Crystals of space group Pmmm: Young's modulus, formation energy and transverse speed of sound

The values of Young's modulus, formation energy and transverse speed of sound in the table come from PET-OMat-S calculations in UPET 0.3.1 on 10 crystals of space group Pmmm. Such calculations cannot settle whether each crystal here can be made, and a few of them exist only on paper.

| crystal | Young's modulus (GPa) | formation energy (eV/atom) | transverse speed of sound (km/s) |
|---|---|---|---|
| CoCuAgPt | 99.8 | 0.152 | 1.702 |
| Mn2PdPt | 132.5 | −0.296 | 2.109 |
| Fe2CoAu | 136.5 | 0.079 | 2.127 |
| ErZrC4 | 133.8 | 0.241 | 2.461 |
| MnFeCoPd | 157.1 | −0.001 | 2.617 |
| AlIrWMo | 253.0 | −0.269 | 2.634 |
| MnFeCo2Ni2Pt2 | 231.8 | −0.166 | 2.753 |
| Co2NiPd | 211.3 | 0.051 | 2.893 |
| PtIrWMo | 397.2 | −0.278 | 2.933 |
| Hf2TiRuN4 | 289.5 | −1.213 | 3.202 |

PtIrWMo shows the highest Young's modulus in the table (397.2 GPa), while CoCuAgPt shows the lowest (99.8 GPa). Where the transverse speed of sound is higher, the Young's modulus is usually higher too. One exception involves Co2NiPd and AlIrWMo. The transverse speed of sound of Co2NiPd is higher (2.893 km/s against 2.634 km/s), but its Young's modulus is lower (211.3 GPa against 253.0 GPa).